Using r2SCAN as implemented in GPAW, we computed the band gaps of 6 crystals that contain oxygen. The table below summarizes these values. The crystal structures used here had been relaxed beforehand with a different method, PBEsol. No calculation is needed for the mean atomic mass, which follows from the formula of each crystal.

| crystal | mean atomic mass (u) | band gap (eV) |
|---|---|---|
| AlIn3O6 (R3) | 47 | 2.410 |
| AlInO3 (R32) | 38 | 3.212 |
| LuYO3 (P3m1) | 62 | 4.774 |
| YScO3 (R3c) | 36 | 5.205 |
| SiO2 (rutile) | 20 | 6.441 |
| Al2O3 (Pbcn) | 20 | 6.522 |

The largest band gap in the table belongs to Al2O3 (6.522 eV), and the smallest belongs to AlIn3O6 (2.410 eV). There is a broad tendency for the mean atomic mass to be lower in crystals whose band gap is larger. An exception is LuYO3: its band gap is larger than that of AlIn3O6 (4.774 eV against 2.410 eV), yet its mean atomic mass is higher (62 u against 47 u). Averaged over the 3 crystals that contain aluminium, the band gap is 4.048 eV, compared with 5.473 eV for the remaining ones.